# Calculated mean nearest-neighbour distance, band gap and density for crystals that contain sulfur

None of the values in this table are measured. The mean nearest-neighbour distance, band gap and density of these 7 crystals that contain sulfur come from vdW-DF3-opt1 calculations carried out in Quantum ESPRESSO.

```
crystal  structure  mean nearest-neighbour distance (Å)  band gap (eV)  density (g/cm³)
LaS      rock salt                                2.913          0.000            5.740
ZnCu3S4      P-43m                                2.241          0.000            4.551
Cd2HgS3       P3m1                                2.537          0.270            5.718
TiS      NiAs type                                2.460          0.000            4.581
KNbS3         Amm2                                2.480          0.000            3.278
GeSb2S4      I-4m2                                2.696          0.000            4.618
ZrS3        P2_1/m                                2.347          0.996            3.807
```

If we sort the table by mean nearest-neighbour distance, LaS comes out on top with 2.913 Å and ZnCu3S4 at the bottom with 2.241 Å. You will see that mean nearest-neighbour distance and density tend to rise together: where the mean nearest-neighbour distance is larger, the density is mostly higher as well. KNbS3 and ZnCu3S4 run against this: KNbS3 has the larger mean nearest-neighbour distance (2.480 Å against 2.241 Å), yet its density is lower (3.278 g/cm³ against 4.551 g/cm³). Take TiS and KNbS3. Their mean nearest-neighbour distances are close, 2.460 Å and 2.480 Å, while their densities are clearly apart, 4.581 g/cm³ and 3.278 g/cm³.